We report here the maximum zone-centre phonon frequency without LO shift, minimum optical phonon frequency and mean nearest-neighbour distance of 9 crystals that contain niobium, each calculated with optB86b-vdW in VASP.

```
crystal  structure  max. phonon at Γ, no LO shift (cm⁻¹)  min. optical phonon at Γ (cm⁻¹)  mean nearest-neighbour distance (Å)
NbB2        P6/mmm                                   791                           420.44                                2.009
NbN      NiAs type                                   655                           177.40                                2.207
TaNbC2      P4/mmm                                   604                           177.30                                2.240
NbP         I4_1md                                   388                           179.58                                2.541
NbAs        I4_1md                                   260                           143.75                                2.629
NbGa2       P6/mmm                                   213                            76.67                                2.642
NbAu2       P6/mmm                                   173                            54.58                                2.707
NbPt2       I4/mmm                                   174                           109.59                                2.752
NbTe2    CdI2 type                                   256                           108.54                                2.804
```

The mean nearest-neighbour distance ranges from 2.009 Å for NbB2 to 2.804 Å for NbTe2. Crystals with a higher maximum zone-centre phonon frequency without LO shift tend to have a smaller mean nearest-neighbour distance. One departure from this trend involves NbTe2 and NbAu2: although the maximum zone-centre phonon frequency without LO shift of NbTe2 is higher (256 cm⁻¹ versus 173 cm⁻¹), its mean nearest-neighbour distance, 2.804 Å, is larger than that of NbAu2, 2.707 Å.